For 11 films that contain nickel, the mean nearest-neighbour distance and work function were calculated with PBEsol in VASP 6.6.1, and the results are collected in the table.

\begin{tabular}{lrrrr}
\hline
crystal & crystal structure & film & mean nearest-neighbour distance (Å) & work function (eV) \\
\hline
Zr2NiPt(010) & Amm2 & 10.1 Å & 2.64 & 3.799 \\
LuNiSb(110) & half-Heusler & 10.9 Å & 2.61 & 3.798 \\
Cr3NiSb4(10-10) & P-3m1 & 6.8 Å & 2.60 & 4.718 \\
Ni3Sn2Bi2(001) & C2/m & 5.2 Å & 2.54 & 4.123 \\
NiCu6(001) & C2/m & 7.5 Å & 2.46 & 4.641 \\
Al2Ni3Pt(110) & – & 12 Å, Pt at the surface & 2.43 & 5.270 \\
HfNiSi(110) & – & 10 Å, Hf at the surface & 2.40 & 4.084 \\
NiPtGe2(010) & P2\_1/m & 7.2 Å & 2.37 & 4.747 \\
NiPdSi2(110) & Pmm2 & 9.1 Å & 2.35 & 4.805 \\
CoNiSi2(001) & P2\_1 & 4.4 Å & 2.27 & 4.808 \\
CoNiPt2Si2(11-20) & R3m & 3.8 Å & 2.26 & 4.784 \\
\hline
\end{tabular}

The largest work function in the table belongs to Al2Ni3Pt(110) (5.270 eV), the smallest to LuNiSb(110) (3.798 eV). On the whole, the crystals whose mean nearest-neighbour distance is larger are those whose work function is smaller. Cr3NiSb4(10-10) and HfNiSi(110) go against this tendency. The mean nearest-neighbour distance of Cr3NiSb4(10-10) is larger (2.60 Å against 2.40 Å), while its work function is larger: 4.718 eV against 4.084 eV. For LuNiSb(110) the mean nearest-neighbour distance is 2.61 Å and for Cr3NiSb4(10-10) it is 2.60 Å, almost the same. Their work function, at 3.798 eV and 4.718 eV, is clearly different.